**Change in volume per atom and substitution energy across a set of tungsten-doped crystals**

Using the unnamed code with r2SCAN, the change in volume per atom and substitution energy were calculated for 10 tungsten-doped crystals. The table below shows what came out.

| crystal | crystal structure | defect | change in volume (%) | substitution energy (eV) |
|---|---|---|---|---|
| ZrHfV4 | F-43m | W-doped, cell of 24 atoms | -1.62 | -0.251 |
| ZrHfN2 | P-6m2 | W-doped, cell of 36 atoms | -1.13 | 3.590 |
| Ti3Al | P6_3/mmc | W-doped, cell of 24 atoms | -0.66 | 0.458 |
| NbN | NiAs type | W-doped, cell of 36 atoms | -0.33 | 2.145 |
| Ti3PtSi4 | Pm | W-doped, cell of 32 atoms | -0.26 | 1.645 |
| Au | fcc | W-doped, cell of 27 atoms | -0.23 | 2.785 |
| MoP | WC type | W-doped, cell of 36 atoms | 0.02 | 0.533 |
| FeCo | CsCl type | W-doped, cell of 32 atoms | 1.57 | 1.816 |
| NiSi2 | fluorite | W-doped, cell of 48 atoms | 1.76 | 1.948 |
| CoSi2 | fluorite | W-doped, cell of 24 atoms | 2.14 | 0.969 |

Sorting the crystals by change in volume per atom does not bring any order into the substitution energy. In this table, the two properties are not clearly related. Of all the crystals in the table, W-doped ZrHfN2 has the highest substitution energy, at 3.590 eV, and W-doped ZrHfV4 has the lowest substitution energy, at -0.251 eV. The defect energies below assume that atoms are exchanged with the pure elements. The defects themselves are neutral.